**Calculated layer spacing, energy above the bulk and density of states near the Fermi level, sheets that contain copper**

The following table holds layer spacing, energy above the bulk and density of states near the Fermi level of 6 sheets that contain copper, as computed with PBE+D3(BJ) in the unnamed plane-wave code.

| crystal | form | layer spacing (Å) | energy above the bulk (J/m²) | DOS within 0.2 eV of the Fermi level (states/eV per atom) |
|---|---|---|---|---|
| CuBr2 | 4 layers | 5.902 | 0.309 | 0.69 |
| ZnCuAsBr | 2 layers | 7.010 | 0.331 | 0.25 |
| CuSn3O4 | 3 layers | 4.712 | 0.471 | 0.21 |
| Cu2TeSe | 3 layers | 6.468 | 0.624 | 0.42 |
| Cu2TeS | 4 layers | 5.441 | 0.873 | 0.62 |
| CuSnO2 | 2 layers | 4.372 | 0.385 | 0.28 |

For the energy above the bulk, Cu2TeS leads the table with 0.873 J/m², and CuBr2 comes last with 0.309 J/m². The energy above the bulk and the layer spacing vary here without any clear connection.